Mean nearest-neighbour distance, net spin moment per atom and Fermi velocity of crystals that contain copper

The table below lists the mean nearest-neighbour distance, net spin moment per atom and Fermi velocity of 6 crystals that contain copper, calculated with PBEsol in VASP. The mean atomic mass column does not come from the calculations but from the chemical formula.

| crystal | structure | mean nearest-neighbour distance (Å) | mean atomic mass (u) | net moment per atom (μB) | mean Fermi velocity (×10⁵ m/s) |
|---|---|---|---|---|---|
| In2CoCu | P-6m2 | 2.666 | 88.03 | 0.21 | 3.402 |
| CoCuAgMo | F-43m | 2.581 | 81.57 | 0.21 | 1.891 |
| Ni2CuAg | Heusler | 2.513 | 72.20 | 0.10 | 1.951 |
| Co3Cu | Pmmm | 2.420 | 60.09 | 1.21 | 2.742 |
| CrCuS2 | R3m | 2.259 | 44.92 | 0.75 | 3.373 |
| FeCuTeSe | R3m | 2.551 | 81.49 | 0.67 | 3.513 |

In2CoCu has the largest mean nearest-neighbour distance in the table, 2.666 Å, and CrCuS2 the smallest, 2.259 Å. Ranking the table by mean nearest-neighbour distance gives exactly the ranking by mean atomic mass, with no crystal out of place.